### Crystals that contain tin: mean nearest-neighbour distance and Young's modulus

This table covers 9 crystals that contain tin. Listed are mean nearest-neighbour distance and Young's modulus, calculated at the PET-OMat-S+D3(BJ) level with UPET 0.3.1.

| crystal | structure | mean nearest-neighbour distance (Å) | Young's modulus (GPa) |
|---|---|---|---|
| Cs6ZnSnSe6 | Cm | 2.9218 | 14.34 |
| Cs4SnPb3Br12 | Im-3m | 3.1849 | 22.40 |
| Cs4Sn3PbBr12 | Im-3m | 3.1553 | 23.72 |
| ZrHfSn2Se8 | C2 | 2.5421 | 23.83 |
| Sn3Se5S | P31m | 2.6730 | 49.46 |
| TiSn2Se5S | P3m1 | 2.6400 | 49.89 |
| Sn3Se2S4 | P-1 | 2.6052 | 52.36 |
| SnPbO2 | P4mm | 2.2547 | 61.83 |
| Sn3N4 | I-43d | 2.0690 | 81.56 |

Mean nearest-neighbour distance and Young's modulus tend to move in opposite directions: where mean nearest-neighbour distance is larger, Young's modulus is usually lower. An exception: TiSn2Se5S has a mean nearest-neighbour distance of 2.6400 Å against 2.5421 Å for ZrHfSn2Se8, so the larger value, but a Young's modulus of 49.89 GPa against 23.83 GPa, which is higher.